For 11 point defects in crystals that contain oxygen, the table gives maximum atomic spin moment and maximum gap near the Fermi level. Everything in it was computed with WC in SIESTA 5.4.2. The atomic positions and cells were relaxed with PBE first, and the calculations here were run on those structures.

```json
[
  {"crystal": "La2CrAlO6", "crystal structure": "R-3", "defect": "La-on-Al antisite, cell of 40 atoms", "max. spin moment of an atom (μB)": 2.64, "max. gap near the Fermi level (eV)": 1.40},
  {"crystal": "Sr2LaFeO6", "crystal structure": "R-3", "defect": "Na-doped, cell of 30 atoms", "max. spin moment of an atom (μB)": 2.42, "max. gap near the Fermi level (eV)": 0.62},
  {"crystal": "SiO2", "crystal structure": "P4_12_12", "defect": "H interstitial, cell of 25 atoms", "max. spin moment of an atom (μB)": 0.89, "max. gap near the Fermi level (eV)": 3.83},
  {"crystal": "HfTiO4", "crystal structure": "I-4m2", "defect": "V-doped, cell of 30 atoms", "max. spin moment of an atom (μB)": 0.85, "max. gap near the Fermi level (eV)": 1.41},
  {"crystal": "HfO2", "crystal structure": "P2_1/c", "defect": "Hf vacancy, cell of 23 atoms", "max. spin moment of an atom (μB)": 0.81, "max. gap near the Fermi level (eV)": 3.60},
  {"crystal": "Al3InO6", "crystal structure": "R3", "defect": "In vacancy, cell of 39 atoms", "max. spin moment of an atom (μB)": 0.53, "max. gap near the Fermi level (eV)": 3.28},
  {"crystal": "TaNbAl2N4O2", "crystal structure": "P1", "defect": "N vacancy (site 4 of 4), cell of 29 atoms", "max. spin moment of an atom (μB)": 0.49, "max. gap near the Fermi level (eV)": 1.53},
  {"crystal": "YTaO4", "crystal structure": "P2/c", "defect": "Cl-doped, cell of 24 atoms", "max. spin moment of an atom (μB)": 0.49, "max. gap near the Fermi level (eV)": 3.42},
  {"crystal": "Al2O3", "crystal structure": "R-3", "defect": "6.25% Ge", "max. spin moment of an atom (μB)": 0.34, "max. gap near the Fermi level (eV)": 3.04},
  {"crystal": "Cs2O", "crystal structure": "R-3m", "defect": "Cs vacancy, cell of 35 atoms", "max. spin moment of an atom (μB)": 0.17, "max. gap near the Fermi level (eV)": 0.80},
  {"crystal": "La2O3", "crystal structure": "P-3m1", "defect": "Ba-doped, cell of 30 atoms", "max. spin moment of an atom (μB)": 0.09, "max. gap near the Fermi level (eV)": 3.82}
]
```

Of all the crystals listed, the H interstitial in SiO2 has the largest maximum gap near the Fermi level and Na-doped Sr2LaFeO6 the smallest maximum gap near the Fermi level: 3.83 eV and 0.62 eV, respectively. Comparing the maximum atomic spin moment with the maximum gap near the Fermi level across the table, there is no clear pattern.